**Outward shift of the neighbours, maximum shift of a host atom and defect formation energy of arsenic vacancies**

We calculated the outward shift of the neighbours, maximum shift of a host atom and defect formation energy of 17 arsenic vacancies. The method was PBE. The calculations ran in VASP 6.6.1.

```
crystal      crystal structure                                                                  defect  mean outward shift of neighbours (Å)  max. shift of a host atom (Å)  defect formation energy (eV)
Al5Ga2As5P2                R3m                              As vacancy (site 1 of 5), cell of 41 atoms                                 -0.29                           0.44                          3.94
Ga6Sb2As3P                P3m1                              As vacancy (site 1 of 3), cell of 35 atoms                                 -0.64                           2.50                          2.17
Ga5Sb2As3                   Cm                              As vacancy (site 1 of 3), cell of 29 atoms                                 -0.20                           0.80                          2.88
Al3In3As5P                Pmm2                              As vacancy (site 5 of 5), cell of 23 atoms                                 -0.12                           0.94                          3.60
Al2Ga5As5P2                R3m                              As vacancy (site 4 of 5), cell of 41 atoms                                 -0.24                           0.37                          2.97
Al6Sb2As3P                  Cm                              As vacancy (site 2 of 3), cell of 35 atoms                                 -0.26                           0.60                          3.96
Al5GaAs2N4                P3m1                              As vacancy (site 1 of 2), cell of 35 atoms                                 -0.35                           0.39                         -0.46
Al4GaAs5                   R3m                              As vacancy (site 2 of 5), cell of 29 atoms                                 -0.25                           0.35                          3.76
Al3SbAs2                  P3m1                              As vacancy (site 1 of 4), cell of 35 atoms                                 -0.23                           0.50                          3.99
RuOsAs4                   P2/m              As vacancy (next to 1 As, 1 Os and 2 Ru), cell of 23 atoms                                  0.17                           0.28                          3.36
Al2In3As5                   Cm                              As vacancy (site 1 of 5), cell of 29 atoms                                 -0.27                           0.52                          2.67
Al3GaAs2P2                Pmm2                             As vacancy (next to 4 Al), cell of 31 atoms                                 -0.19                           0.47                          3.81
Sb3As                     R-3m  As vacancy, +1.5% biaxial strain in the (0001) plane, cell of 31 atoms                                 -0.49                           0.49                          1.35
MgSnAs2                    R3m                    As vacancy (next to 3 Mg and 1 Sn), cell of 27 atoms                                  0.05                           0.43                          1.03
In2AsP                     R3m                              As vacancy (site 1 of 2), cell of 31 atoms                                 -0.15                           0.16                          2.24
AlGa5As5P                   Pm                              As vacancy (site 5 of 5), cell of 23 atoms                                 -0.14                           0.45                          2.99
GaIn3As4                 P-43m                                            As vacancy, cell of 31 atoms                                 -0.17                           0.53                          2.39
```

The As vacancy in RuOsAs4 has the largest outward shift of the neighbours, with 0.17 Å. The As vacancy in Ga6Sb2As3P has the smallest, with -0.64 Å. The maximum shift of a host atom does not tell us much about the outward shift of the neighbours here. Averaged over the 5 crystals that contain antimony, the outward shift of the neighbours is -0.36 Å. Averaged over the others, it is -0.16 Å. All defects here carry no charge. The atoms that are added or removed are exchanged with the pure elements.